## Calculated maximum gap near the Fermi level and maximum atomic spin moment of point defects in crystals that contain oxygen

GPAW calculations with HSE06@PBE give the maximum gap near the Fermi level and maximum atomic spin moment listed here for 7 point defects in crystals that contain oxygen. Atomic positions and cells were first relaxed with PBE.

| crystal | crystal structure | defect | max. gap near the Fermi level (eV) | max. spin moment of an atom (μB) |
|---|---|---|---|---|
| AlGaO3 | R32 | 16.7% N | 2.1 | 0.273 |
| SiO2 | C2 | 6.25% N | 3.6 | 0.284 |
| LaYNb2O8 | C2 | Nb interstitial, cell of 25 atoms | 3.3 | 0.323 |
| LuYAl2O6 | Imm2 | Zr-doped, cell of 40 atoms | 4.8 | 0.556 |
| YTaO4 | P2_1 | N-doped, cell of 24 atoms | 2.5 | 0.238 |
| Y2O3 | P-3m1 | N-doped, +1% biaxial strain in the (0001) plane, cell of 30 atoms | 2.7 | 0.261 |
| GeO2 | P4_2/mnm | F interstitial, cell of 25 atoms | 3.1 | 0.398 |

The maximum atomic spin moment and the maximum gap near the Fermi level tend to rise together: a larger maximum atomic spin moment mostly comes with a larger maximum gap near the Fermi level. The F interstitial in GeO2 does not fit this trend. Its maximum atomic spin moment is larger than that of SiO2 with 6.25% N (0.398 μB against 0.284 μB), yet its maximum gap near the Fermi level is smaller (3.1 eV against 3.6 eV). Zr-doped LuYAl2O6 has the largest maximum gap near the Fermi level in the table, 4.8 eV, and AlGaO3 with 16.7% N the smallest, 2.1 eV.